### Crystals of space group F-43m and their calculated minimum direct gaps

Listed here are 8 crystals of space group F-43m together with their minimum direct gaps, which were computed with r2SCAN using GPAW 26.7.0. The mean atomic mass listed in the table is not a result of the calculations but follows directly from the chemical formula.

| crystal | minimum direct gap (eV) | mean atomic mass (u) |
|---|---|---|
| CsKLaAgCl6 | 4.075 | 63 |
| KBaNbSnO6 | 3.819 | 48 |
| LaHfAlPbO6 | 3.758 | 65 |
| LaZrAlPbO6 | 3.700 | 56 |
| LaTiAlPbO6 | 3.041 | 52 |
| MgZnIn4O8 | 2.224 | 48 |
| MgIn4CdS8 | 2.157 | 61 |
| CsRbTl2Cl6 | 1.768 | 84 |

At one end of the range stands CsKLaAgCl6, whose minimum direct gap of 4.075 eV is the largest in the table, and at the other end CsRbTl2Cl6, with 1.768 eV. No evident connection between the mean atomic mass and the minimum direct gap emerges from these data. Going down the group in the series LaTiAlPbO6 3.041 eV, LaZrAlPbO6 3.700 eV, LaHfAlPbO6 3.758 eV, the minimum direct gap rises at each step.